The values in the table are not measured but calculated: outward shift of the neighbours, maximum shift of a host atom and defect formation energy for 9 point defects in crystals that contain oxygen, obtained with MACE-MPA-0 in MACE.

| crystal | crystal structure | defect | mean outward shift of neighbours (Å) | max. shift of a host atom (Å) | defect formation energy (eV) |
|---|---|---|---|---|---|
| YTaSi2O8 | I-4m2 | O vacancy (site 1 of 2), cell of 35 atoms | -0.10 | 0.20 | 5.7 |
| ZrHf3O8 | P2/m | Zr-on-Hf antisite (site 2 of 2), cell of 24 atoms | 0.02 | 0.03 | 0.7 |
| CsYO2 | P6_3/mmc | O vacancy, cell of 31 atoms | 0.12 | 0.15 | 6.1 |
| Li2ZrTeO6 | R3 | O vacancy (3-fold site), cell of 39 atoms | 0.13 | 0.86 | 2.9 |
| ZnIn2GeO6 | R-3 | In-on-Ge antisite, cell of 40 atoms | 0.19 | 0.20 | 1.8 |
| In2CdO4 | spinel | In vacancy, cell of 27 atoms | 0.22 | 0.24 | 8.1 |
| Al2GaInO6 | Cm | In-on-Al antisite (site 1 of 2), cell of 30 atoms | 0.23 | 0.25 | 4.3 |
| YNbO4 | P2/c | Nb vacancy, cell of 23 atoms | 0.26 | 0.36 | 16.2 |
| BaTiO3 | Pm | O vacancy (next to 1 Ti), cell of 29 atoms | 0.39 | 0.40 | 4.9 |

As a rule, the outward shift of the neighbours and the maximum shift of a host atom rise together here, although the rule need not hold for every pair. A case that runs against it is the In-on-Al antisite in Al2GaInO6, whose outward shift of the neighbours of 0.23 Å exceeds the 0.13 Å of the O vacancy in Li2ZrTeO6, while its maximum shift of a host atom of 0.25 Å is smaller than the value for the O vacancy in Li2ZrTeO6, 0.86 Å. The largest maximum shift of a host atom in the table is that of the O vacancy in Li2ZrTeO6, at 0.86 Å. At the other end stands the Zr-on-Hf antisite in ZrHf3O8, with 0.03 Å. All defects here are neutral. Their energies refer to atoms exchanged with the pure elements.